Calculated transverse speeds of sound of crystals that contain silver

The following table holds calculated values. It gives the transverse speeds of sound for 9 crystals that contain silver. The calculations used PBEsol in the unnamed code. Mean atomic mass comes directly from the formula. The calculations do not produce it.

```
crystal            transverse speed of sound (km/s)  mean atomic mass (u)
Ti2Al3Ag3 (Pm)                                2.672                  62.5
BeAg2GeS4 (I-4)                               2.284                  53.2
ScAg (CsCl type)                              2.218                  76.4
AlGaAg2S4 (I-4)                               2.211                  55.1
GaCd2AgS4 (I-42m)                             2.013                  66.3
Ga2CuAgTe3Se (Pc)                             1.844                  96.6
AgPdSn (I4/mmm)                               1.812                 111.0
InAgSe2 (P3m1)                                1.318                  95.2
In2CuAg (Pmm2)                                1.315                 100.3
```

- In most cases, the crystal with the higher transverse speed of sound has the lower mean atomic mass.
- Ti2Al3Ag3 and BeAg2GeS4 go against this tendency. The transverse speed of sound of Ti2Al3Ag3 is higher, at 2.672 km/s against 2.284 km/s. Yet its mean atomic mass is higher, at 62.5 u against 53.2 u.
- The highest transverse speed of sound belongs to Ti2Al3Ag3. The lowest transverse speed of sound belongs to In2CuAg.